We look at 9 crystals that contain zirconium. Their densities were calculated with r2SCAN. The code was the unnamed code. The mean atomic mass does not depend on the method. It follows from the formula.

```json
[
  {"crystal": "ZrGeO3 (P4mm)", "density (g/cm³)": 5.0, "mean atomic mass (u)": 42.37},
  {"crystal": "Zr4CN3 (Cmmm)", "density (g/cm³)": 7.1, "mean atomic mass (u)": 52.37},
  {"crystal": "Zr2NbCN2 (Cm)", "density (g/cm³)": 6.8, "mean atomic mass (u)": 52.56},
  {"crystal": "Zr3TiN4 (Cmmm)", "density (g/cm³)": 6.8, "mean atomic mass (u)": 47.20},
  {"crystal": "ZrTa4 (I4/m)", "density (g/cm³)": 14.3, "mean atomic mass (u)": 163.00},
  {"crystal": "ZrTi3Si4 (Cmc2_1)", "density (g/cm³)": 4.6, "mean atomic mass (u)": 43.40},
  {"crystal": "BaSrZrSnO6 (P4_2/mmc)", "density (g/cm³)": 6.2, "mean atomic mass (u)": 53.09},
  {"crystal": "ZrH (P4_2/mmc)", "density (g/cm³)": 5.8, "mean atomic mass (u)": 46.12},
  {"crystal": "ZrAs (R3m)", "density (g/cm³)": 6.7, "mean atomic mass (u)": 83.07}
]
```

ZrTa4 has the highest density, at 14.3 g/cm³. ZrTi3Si4 has the lowest, at 4.6 g/cm³. As a rule, a higher density comes with a higher mean atomic mass. The rule is not strict. Compare Zr4CN3 with ZrAs. Zr4CN3 has the higher density: 7.1 g/cm³ against 6.7 g/cm³. Its mean atomic mass is lower, though: 52.37 u against 83.07 u. Why is ZrAs less dense than Zr4CN3? Its atoms are heavier, but they take up more room: 20.5 Å³ per atom, against 12.3 Å³. Density is mean atomic mass divided by volume per atom. The larger volume more than makes up for the higher mass.